## The lattice parameter a, product of resistivity and mean free path and c-axis Drude plasma energy of crystals of space group P4/mmm from calculation

Here we turn to 9 crystals of space group P4/mmm. Their lattice parameter a, product of resistivity and mean free path and c-axis Drude plasma energy, as listed in the table, come from calculations with PBEsol performed in the unnamed code.

```
crystal   a (Å)  resistivity × mean free path (×10⁻¹⁶ Ω m²)  c-axis Drude plasma energy (eV)
Al3RhIr2  2.984                                        21.7                             4.20
Al3Cu2Rh  3.009                                        11.5                             4.80
Al3Ni2Rh  2.900                                        10.0                             5.74
AuPd      3.176                                         8.4                             6.67
TaPt      2.790                                         8.4                             6.25
Al3RhRu2  2.970                                         8.0                             5.69
TaAu      2.868                                         7.5                             5.18
TaIr      2.852                                         6.2                             7.62
TaRh      2.838                                         6.2                             7.62
```

Where the c-axis Drude plasma energy is higher, the product of resistivity and mean free path is usually smaller. The tendency is not without exceptions. Thus AuPd has a higher c-axis Drude plasma energy than TaAu (6.67 eV against 5.18 eV), yet its product of resistivity and mean free path is larger: 8.4 ×10⁻¹⁶ Ω m² compared with 7.5 ×10⁻¹⁶ Ω m². A mean c-axis Drude plasma energy of 5.11 eV holds for the 4 crystals that contain aluminium, and one of 6.67 eV for all other entries.